All entries in the table come from PBE+D3(BJ) calculations in GPAW 26.7.0 and give the formation energy, mean nearest-neighbour distance and bulk modulus of 6 crystals of space group P4/nmm.

| crystal | formation energy (eV/atom) | mean nearest-neighbour distance (Å) | bulk modulus (GPa) |
|---|---|---|---|
| SiSnTe | 0.11 | 2.88 | 51.7 |
| ZrSiTe | -0.90 | 2.76 | 89.8 |
| HfSiSe | -1.10 | 2.66 | 122.2 |
| NaAgSe | -0.62 | 2.82 | 43.6 |
| LiBeP | -0.63 | 2.30 | 71.3 |
| HfSiTe | -0.78 | 2.75 | 59.6 |

Across the table, a higher formation energy generally occurs with a lower bulk modulus. SiSnTe runs against this trend: its formation energy is higher than that of NaAgSe (0.11 eV/atom against -0.62 eV/atom), yet its bulk modulus is higher (51.7 GPa against 43.6 GPa).